## Log entry: formation energy, density and volume per atom of crystals that contain thorium

Here are formation energy, density and volume per atom for 6 crystals that contain thorium. All values come from r2SCAN calculations run in VASP.

| crystal | structure | formation energy (eV/atom) | density (g/cm³) | volume per atom (Å³) |
|---|---|---|---|---|
| ThP2 | P4/nmm | −1.170 | 7.37 | 22.1 |
| ThCu2Si2 | P4/nmm | −0.554 | 8.32 | 16.6 |
| Th2SiGeTe2 | P4/mmm | −1.083 | 8.37 | 27.1 |
| Th5Sn3 | P6_3/mcm | −0.576 | 10.04 | 31.3 |
| ThPb2 | P4/nmm | −0.304 | 11.45 | 31.3 |
| Th5Bi3 | P6_3/mcm | −0.520 | 11.51 | 32.2 |

On the whole, crystals with a larger volume per atom also have a higher density, though not every pair follows this. Compare ThP2 with ThCu2Si2: volume per atom is 22.1 Å³ and 16.6 Å³, density is 7.37 g/cm³ and 8.32 g/cm³. So ThP2 has the larger volume per atom but the lower density. Mean atomic mass divided by volume per atom gives the density. In u and Å³, a factor of 1.6605 converts this to g/cm³. Of all crystals in the table, Th5Bi3 has the highest density (11.51 g/cm³) and ThP2 the lowest density (7.37 g/cm³).